Change in volume per atom and density of states near the Fermi level for point defects in crystals that contain arsenic

Below are the change in volume per atom and density of states near the Fermi level of 10 point defects in crystals that contain arsenic, each obtained from a PBE calculation in VASP 6.6.1.

```
crystal     crystal structure                                                             defect  change in volume (%)  DOS within 0.4 eV of the Fermi level (states/eV per atom)
Sr2AsH                 P4/mmm  Te-doped, −1% biaxial strain in the (001) plane, cell of 32 atoms                 0.626                                                      0.091
AlGaAsN                  P3m1                                         Se-doped, cell of 36 atoms                 0.707                                                      0.115
Ga4AsPN2                 P3m1                                                             25% Cd                 6.845                                                      0.242
Ga2InSb2As               P3m1                                         Sn-doped, cell of 24 atoms                −0.374                                                      0.132
Mg2CdAs2                P-4m2                                                           12.5% Ag                −0.294                                                      0.203
Fe2As                  P4/nmm                                                             25% Ge                 0.120                                                      0.968
SbAsTe2Se                  C2                                          I-doped, cell of 30 atoms                 5.522                                                      0.486
GaInAsN                  P3m1                                                            11.1% S                −0.188                                                      0.264
B2AsN                    C2/m                                                              25% C                −1.096                                                      0.161
NaFeAs                 P4/nmm                                          W-doped, cell of 24 atoms                −1.302                                                      0.732
```

Of all entries, Fe2As with 25% Ge shows the highest density of states near the Fermi level (0.968 states/eV per atom) and Te-doped Sr2AsH the lowest density of states near the Fermi level (0.091 states/eV per atom). In this set, the density of states near the Fermi level is no guide to the change in volume per atom.